The table lists the formation energy, density and mean nearest-neighbour distance of 9 crystals of space group P6_3/mmc, calculated with PET-OMat-S in UPET. The mean atomic mass is fixed by the formula and does not depend on the calculations.

| crystal | formation energy (eV/atom) | density (g/cm³) | mean atomic mass (u) | mean nearest-neighbour distance (Å) |
|---|---|---|---|---|
| PrCdAu | −0.60 | 10.1 | 150 | 3.0114 |
| TiNi3 | −0.48 | 8.0 | 56 | 2.5117 |
| Ga2GeC | 0.54 | 6.3 | 56 | 2.3389 |
| RuSi | −0.02 | 6.3 | 65 | 2.3493 |
| Ti4MoN3 | −1.34 | 6.0 | 41 | 2.1909 |
| BaZnSi | −0.37 | 4.7 | 77 | 2.8685 |
| ScInS2 | −1.32 | 4.1 | 56 | 2.7414 |
| VBe2 | −0.24 | 3.9 | 23 | 2.2738 |
| RbVBr3 | −1.35 | 3.8 | 75 | 2.8762 |

Values of mean nearest-neighbour distance range from 2.1909 Å for Ti4MoN3 to 3.0114 Å for PrCdAu. On the whole, the mean atomic mass rises with the mean nearest-neighbour distance. ScInS2 and RuSi run against this: ScInS2 has the larger mean nearest-neighbour distance (2.7414 Å against 2.3493 Å), yet its mean atomic mass is lower, 56 u against 65 u.